### A table of c-axis Drude plasma energy, basal-plane product of resistivity and mean free path and mean nearest-neighbour distance for crystals that contain aluminium

The table below collects the c-axis Drude plasma energy, basal-plane product of resistivity and mean free path and mean nearest-neighbour distance for 9 crystals that contain aluminium, computed with PBE in VASP. As for the mean atomic mass, that's read straight off the formula rather than computed.

| crystal | structure | c-axis Drude plasma energy (eV) | basal-plane product of resistivity and mean free path (×10⁻¹⁶ Ω m²) | mean nearest-neighbour distance (Å) | mean atomic mass (u) |
|---|---|---|---|---|---|
| Al3RhRu2 | P-3m1 | 5.4 | 10.5 | 2.59 | 64 |
| NbAl | I4_1/amd | 5.3 | 18.2 | 2.79 | 60 |
| AlCo3 | P-3m1 | 5.1 | 6.8 | 2.47 | 51 |
| TiAl2Mo | P4/mmm | 5.1 | 14.4 | 2.76 | 49 |
| AlCo2Ni | P-6m2 | 4.5 | 8.4 | 2.48 | 51 |
| LaZn2Al2 | P-3m1 | 4.5 | 13.3 | 2.68 | 65 |
| Ti2AlCo | P4/mmm | 3.6 | 10.2 | 2.63 | 45 |
| Al3NiPtRu | P4mm | 3.5 | 10.2 | 2.56 | 73 |
| Al3CoNiRu | P4mm | 3.3 | 13.3 | 2.52 | 50 |

- Nothing in the table has a mean nearest-neighbour distance above that of NbAl, 2.79 Å, or below that of AlCo3, 2.47 Å.
- Most of the time, the crystal with the larger basal-plane product of resistivity and mean free path is also the one with the larger mean nearest-neighbour distance.
- One exception is Al3CoNiRu against Ti2AlCo: Al3CoNiRu has the larger basal-plane product of resistivity and mean free path (13.3 ×10⁻¹⁶ Ω m² against 10.2 ×10⁻¹⁶ Ω m²), yet its mean nearest-neighbour distance is smaller, 2.52 Å against 2.63 Å.